Calculated band gap and elastic constant C13 for crystals of space group P6_3/mmc

The table below lists the calculated band gap and elastic constant C13 of 8 crystals of space group P6_3/mmc. All values were obtained with PBEsol in CP2K 2026.2.

| crystal | band gap (eV) | C13 (GPa) |
|---|---|---|
| AlInTe3 | 0.000 | 26.48 |
| SiGe | 0.230 | 29.89 |
| AlInSe3 | 0.000 | 36.09 |
| AlInS3 | 0.952 | 47.45 |
| Al | 0.000 | 56.74 |
| LaNbGe3 | 0.000 | 60.52 |
| Hf2SN2 | 0.835 | 105.02 |
| Ta2PC | 0.000 | 194.85 |

Of all the entries, Ta2PC shows the highest elastic constant C13 and AlInTe3 the lowest: 194.85 GPa against 26.48 GPa. The elastic constant C13 does not appear to follow the band gap in any recognisable way here. The elastic constant C13 decreases without interruption in the series AlInS3 47.45 GPa, AlInSe3 36.09 GPa, AlInTe3 26.48 GPa, in which one element descends through its group.